Densities of states near the Fermi level for a set of crystals that contain cobalt

This table holds calculated values for 15 crystals that contain cobalt. It gives their densities of states near the Fermi level. PBE in FLEUR was used. The structures come from an earlier relaxation with PBEsol. The column for mean atomic mass follows directly from each formula.

\begin{tabular}{lrr}
\hline
crystal & mean atomic mass (u) & DOS within 0.2 eV of the Fermi level (states/eV per atom) \\
\hline
CoRuWMo (Pmmm) & 110 & 0.82 \\
TaCo6Mo (P4/mmm) & 79 & 0.92 \\
AlCo2Ag3 (P2/m) & 78 & 0.99 \\
FeCoPd (Pmm2) & 74 & 0.69 \\
TiTaCo6 (P-6m2) & 73 & 1.08 \\
NbCo2 (cubic Laves) & 70 & 1.55 \\
CoCu (WC type) & 61 & 0.98 \\
Co2Ni2SiGe (P-6m2) & 56 & 0.67 \\
LaCo2B2 (I4/mmm) & 56 & 0.43 \\
Al2CoRu (P4/mmm) & 53 & 0.55 \\
ZrCo2Si2 (I4/mmm) & 53 & 0.50 \\
Al3CoAg (P3m1) & 50 & 0.26 \\
Al3CoCu3 (Imm2) & 47 & 0.39 \\
TiCoSi (P-62m) & 45 & 0.71 \\
Co2MoB4 (Immm) & 37 & 0.26 \\
\hline
\end{tabular}

Crystals with a higher mean atomic mass mostly have a higher density of states near the Fermi level. One exception is CoRuWMo. It has a higher mean atomic mass than NbCo2 (110 u against 70 u), but a lower density of states near the Fermi level (0.82 states/eV per atom against 1.55 states/eV per atom). LaCo2B2 and TiCoSi are another exception. LaCo2B2 has the higher mean atomic mass (56 u against 45 u), but its density of states near the Fermi level is lower: 0.43 states/eV per atom against 0.71 states/eV per atom.